## Work function and net spin moment per atom of films that contain oxygen from calculation

We calculated the work function and net spin moment per atom of 10 films that contain oxygen with r2SCAN, using VASP, and collect the results in the table below.

```
crystal	crystal structure	film	work function (eV)	net moment per atom (μB)
Sr2VO4(001)	I4/mmm	18.8 Å	1.981	0.14
LiFeO2(001)	I4_1/amd	8.1 Å	4.504	1.23
CrAg2O2(10-10)	P-3m1	7.6 Å	4.662	0.55
CoPtO2(11-20)	R-3m	4.2 Å	4.797	0.29
InMoO4(010)	Cmmm	10.2 Å	4.801	0.17
Mo3Se2O4(111)	–	8 Å, Se at the surface	5.099	0.21
TiRuO4(010)	Cmmm	6.6 Å	5.735	0.33
VO2(100)	P4_2/mnm	4.5 Å	5.751	0.33
CrO2(100)	P4_2/mnm	11.0 Å	6.617	0.67
MgCuO3(0001)	R-3	18.2 Å	7.750	0.20
```

The net spin moment per atom ranges from 0.14 μB for Sr2VO4(001) to 1.23 μB for LiFeO2(001). No systematic correlation between the work function and the net spin moment per atom is apparent in these data.